# Calculated volume per atom and band gap on the k-point mesh for crystals that contain potassium

The following 13 crystals that contain potassium were calculated with PBE+U. The program was VASP. The table shows their volume per atom and band gap on the k-point mesh. A gap below 0.1 eV counts as zero.

| crystal | structure | volume per atom (Å³) | gap on the k-point mesh (eV) |
|---|---|---|---|
| KHfMnF7 | Cmcm | 15.3 | 4.8 |
| KMnNiF6 | Imma | 15.5 | 1.9 |
| RbK3V2O6 | P6_3/mcm | 14.6 | 1.0 |
| KBe3NiF9 | P-6c2 | 13.3 | 6.4 |
| RbK5Mn2O7 | Pc | 19.5 | 0.7 |
| K3Ni2F7 | I4/mmm | 14.7 | 5.8 |
| K2V2CuO7 | P-42_1m | 17.7 | 0.6 |
| KNa2VO3 | Pnma | 15.8 | 0.9 |
| K3V2F9 | P-62c | 16.4 | 2.2 |
| K2Cr4O9 | P4_2/m | 16.1 | 0.9 |
| K3FeCuO4 | Cmcm | 17.6 | 0.4 |
| K2CoSiO4 | Pc | 15.4 | 2.8 |
| KNa4MnO4 | Pmn2_1 | 15.2 | 1.5 |

An inverse trend is visible. Crystals with a larger band gap on the k-point mesh mostly show a smaller volume per atom. Not every pair follows this. K2CoSiO4 has a band gap on the k-point mesh of 2.8 eV, and RbK3V2O6 one of 1.0 eV. The volume per atom of K2CoSiO4 is larger, however, at 15.4 Å³ compared with 14.6 Å³. The volume per atom spans a range from 13.3 Å³ for KBe3NiF9 to 19.5 Å³ for RbK5Mn2O7.